Indium-doped crystals: calculated change in volume per atom, density of states near the Fermi level and distance to the site's neighbours

This table collects the change in volume per atom, density of states near the Fermi level and distance to the site's neighbours of 9 indium-doped crystals. Each value was calculated in VASP with r2SCAN.

```
crystal,crystal structure,defect,change in volume (%),DOS within 0.4 eV of the Fermi level (states/eV per atom),mean distance to neighbours (Å)
Ti3Au,Pm-3n,"In-doped, cell of 32 atoms",1.03,1.0,2.9031
LaZn,CsCl type,"In-doped, cell of 32 atoms",1.03,0.9,3.3506
IrRu,R-3m,"In-doped, cell of 32 atoms",1.22,0.9,2.7757
Hf2Ge,I4/mcm,"In-doped, cell of 24 atoms",2.01,0.4,2.8528
MoSiC2,R3m,"In-doped, cell of 28 atoms",3.09,0.4,2.2151
Al7Cu,C2/m,"In-doped, cell of 24 atoms",2.59,0.3,2.8746
Al4CuPt,I422,"In-doped, cell of 24 atoms",1.97,0.3,3.0439
BaCd11,I4_1/amd,"In-doped, cell of 24 atoms",0.82,0.3,3.2562
NiSi2,fluorite,"In-doped, cell of 24 atoms",2.64,0.2,2.4621
```

A crystal with a larger change in volume per atom usually has a smaller distance to the site's neighbours, with some exceptions. The trend does not hold for In-doped Al7Cu and In-doped IrRu. Although the change in volume per atom of In-doped Al7Cu is larger, at 2.59 % compared with 1.22 %, its distance to the site's neighbours is larger: 2.8746 Å against 2.7757 Å. The change in volume per atom ranges from 0.82 % for In-doped BaCd11 to 3.09 % for In-doped MoSiC2.